Computed minimum direct gap and electron affinity of films that contain tin

Below you will find minimum direct gap and electron affinity of 14 films that contain tin. The numbers come from PBE calculations run in GPAW. The crystal structures had been relaxed beforehand with r2SCAN.

| crystal | crystal structure | film | minimum direct gap (eV) | electron affinity (eV) |
|---|---|---|---|---|
| Si3Sn(110) | C2/m | 11.6 Å, H-capped | 1.9 | 3.5 |
| KSn2AsBr2(11-20) | P-6m2 | 6.3 Å | 0.3 | 4.1 |
| Rb2SnBr6(111) | Fm-3m | 18.4 Å | 1.5 | 4.8 |
| SnPbO3(110) | Cmcm | 12.4 Å | 1.7 | 3.6 |
| GeSnSeS(11-20) | R3m | 6.0 Å | 1.3 | 3.9 |
| SnPbTeSe(100) | P4/nmm | 8.8 Å | 0.8 | 3.8 |
| SnSe(001) | rock salt | 12.0 Å | 0.7 | 3.4 |
| Zn2SnO4(010) | Pbam | 14.6 Å | 1.3 | 4.8 |
| SiGeSnN4(010) | P2_1/m | 7.9 Å | 0.2 | 5.3 |
| SnSiO4(010) | Cmmm | 12.9 Å | 1.6 | 5.5 |
| Cs2SnBr6(111) | Fm-3m | 18.7 Å | 1.6 | 4.6 |
| SnO2(100) | Pbcn | 9.5 Å | 1.2 | 6.6 |
| HfSnO4(100) | C2/m | 15.8 Å | 2.0 | 4.1 |
| Sn3N4(0001) | P6_3/m | 3.4 Å | 1.5 | 4.5 |

For minimum direct gap, the range runs from 0.2 eV for SiGeSnN4(010) up to 2.0 eV for HfSnO4(100). There is no obvious pattern connecting minimum direct gap with electron affinity in the table.